The following band gap and effective electron mass of 11 crystals that contain scandium come from calculations I ran in FLEUR with LDA (VWN). The geometries come from a prior relaxation with r2SCAN.

| crystal | structure | band gap (eV) | electron mass (mₑ) |
|---|---|---|---|
| Y2ScGaN4 | Cm | 0.682 | 0.3 |
| Sc2GaN3 | I4/mmm | 0.338 | 0.2 |
| KScTi2O6 | Fm-3m | 1.139 | 0.5 |
| ScAgF4 | R-3m | 2.206 | 0.6 |
| Sc3In2N5 | Immm | 0.922 | 0.3 |
| LaLuYScO6 | R3 | 3.810 | 0.6 |
| ScInN2 | P4/nmm | 0.402 | 0.3 |
| YScGaN3 | Imm2 | 0.819 | 0.3 |
| Y2ScInN4 | Cm | 0.869 | 0.4 |
| Sc4InN5 | R-3m | 0.377 | 0.4 |
| Y6ScInN8 | R-3m | 0.344 | 0.3 |

- Crystals with a larger band gap mostly have a larger effective electron mass as well.
- Sc3In2N5 goes against this. Its band gap is larger than that of Sc4InN5 (0.922 eV against 0.377 eV), yet its effective electron mass is smaller (0.3 mₑ against 0.4 mₑ).
- Mean band gap: 0.594 eV for the 8 crystals that contain nitrogen, 2.385 eV for the rest.

Band gaps calculated with LDA (VWN) are usually smaller than measured ones.